For 11 point defects in crystals that contain gallium, we worked out the change in volume per atom and maximum gap near the Fermi level. The method was PBE, and the program was the unnamed code. The table shows the values.

| crystal | crystal structure | defect | change in volume (%) | max. gap near the Fermi level (eV) |
|---|---|---|---|---|
| GaInAsP | I2_12_12_1 | 12.5% Cd | -0.21 | 0.27 |
| AlGa2As3 | Imm2 | Sn-doped, cell of 30 atoms | 2.69 | 0.46 |
| Ga2InP3 | Cm | 11.1% Mg, −3.6% biaxial strain in the (11-20) plane | -0.17 | 0.81 |
| Al3GaIn2N6 | P3m1 | Se-doped, cell of 36 atoms | 5.23 | 0.82 |
| Ga3AsP2 | Cm | 5.56% Hg | 1.09 | 0.83 |
| GaInO3 | P6_3/mmc | Sn-doped, cell of 30 atoms | 3.42 | 0.85 |
| GaN | zinc blende | Se-doped, cell of 32 atoms | 5.76 | 1.09 |
| Ga3InO6 | Cm | N-doped, cell of 30 atoms | 0.77 | 1.34 |
| AlGa2N3 | P6_3mc | Si-doped, cell of 36 atoms | -0.02 | 1.96 |
| ScGaIn2O6 | R3 | Ge-doped, cell of 40 atoms | 0.79 | 2.01 |
| Be2Al3GaO8 | Pm | Cd-doped, cell of 42 atoms | 3.17 | 3.28 |

Of all the crystals, Cd-doped Be2Al3GaO8 has the largest maximum gap near the Fermi level (3.28 eV). GaInAsP with 12.5% Cd has the smallest maximum gap near the Fermi level (0.27 eV). Looking at the change in volume per atom and the maximum gap near the Fermi level together, we find no clear relation between them.